The table gives the mean nearest-neighbour distance and minimum optical phonon frequency of 8 crystals that contain titanium, all of which I computed at the MACE-MPA-0 level using MACE 0.3.16.

\begin{tabular}{lrr}
\hline
crystal & mean nearest-neighbour distance (Å) & min. optical phonon at Γ (cm⁻¹) \\
\hline
TiPd3 (Cu3Au type) & 2.7760 & 146.2 \\
TiTaNi2Si4 (P2/m) & 2.4154 & 101.8 \\
TiAlNiAg (P4mm) & 2.5973 & 93.9 \\
Ti2NbRu3 (P4/mmm) & 2.6674 & 82.2 \\
Mg2TiO4 (P-3m1) & 1.9071 & 74.6 \\
Zr2TiNbO8 (C2/m) & 2.0435 & -94.3 \\
HfTi3O8 (Immm) & 1.9747 & -127.7 \\
BaCaTi2O6 (P-6m2) & 2.1446 & -197.5 \\
\hline
\end{tabular}

In general, the mean nearest-neighbour distance is larger where the minimum optical phonon frequency is higher, although the trend is not strict. Compare Mg2TiO4 and BaCaTi2O6. The minimum optical phonon frequency of Mg2TiO4 is higher (74.6 cm⁻¹ against -197.5 cm⁻¹), but its mean nearest-neighbour distance is smaller (1.9071 Å against 2.1446 Å), contrary to the tendency.

In the phonon frequencies I list in this table, a negative value stands for an imaginary frequency, which indicates that the structure is not stable in this form.